# Calculated values of maximum atomic spin moment and density of states near the Fermi level across crystals that contain germanium

We compute the maximum atomic spin moment and density of states near the Fermi level of 7 crystals that contain germanium with PBEsol, using GPAW 26.7.0, and collect the results in the table below. The geometries stem from an earlier relaxation at the PBE level. The mean atomic mass does not come from the calculations but follows directly from the formula.

```
crystal              max. spin moment of an atom (μB)  mean atomic mass (u)  DOS within 0.2 eV of the Fermi level (states/eV per atom)
MnGeN2 (P3m1)                                   2.266                 38.90                                                        0.5
Ti3Co3Si2Ge (P-62m)                             0.000                 49.91                                                        0.8
Mn2Al2GaGe (P4mm)                               1.979                 51.03                                                        0.3
CoRuSiGe (P4mm)                                 0.647                 65.18                                                        0.5
CoNiSiGe (P4mm)                                 0.343                 54.59                                                        0.6
Cr2GeC (P6_3/mmc)                               0.000                 47.16                                                        1.0
TiCo4Ge (P-6m2)                                 0.003                 59.37                                                        1.1
```

A higher density of states near the Fermi level mostly goes with a smaller maximum atomic spin moment in this set. One exception is TiCo4Ge: its density of states near the Fermi level is higher than that of Ti3Co3Si2Ge (1.1 states/eV per atom against 0.8 states/eV per atom), yet its maximum atomic spin moment is larger (0.003 μB against 0.000 μB). We split the table into the 4 crystals that contain cobalt and the others. Their mean maximum atomic spin moment is 0.248 μB and 1.415 μB, respectively.

Whether all of these crystals can be prepared remains open from such calculations, since some exist only on paper.